For 6 crystals of the CsCl type we ran revTPSS calculations in VASP 6.6.1. The table shows the resulting mean nearest-neighbour distance, maximum zone-centre phonon frequency without LO shift and density.

```
crystal  mean nearest-neighbour distance (Å)  max. phonon at Γ, no LO shift (cm⁻¹)  density (g/cm³)
NbMo                                   2.776                                 262.8            9.521
CoPt                                   2.579                                 222.7           15.979
BeNi                                   2.236                                 517.4            6.532
TiBe                                   2.522                                 497.9            3.823
BeCo                                   2.223                                 557.4            6.671
AlRu                                   2.582                                 327.5            8.022
```

On the whole, a higher maximum zone-centre phonon frequency without LO shift goes with a smaller mean nearest-neighbour distance in this table. Expect some exceptions. The tendency does not hold for NbMo and CoPt. The maximum zone-centre phonon frequency without LO shift of NbMo is 262.8 cm⁻¹ and that of CoPt is 222.7 cm⁻¹, but the mean nearest-neighbour distance of NbMo (2.776 Å) is larger than that of CoPt (2.579 Å). NbMo comes out on top in mean nearest-neighbour distance, at 2.776 Å, while BeCo sits at the bottom with 2.223 Å.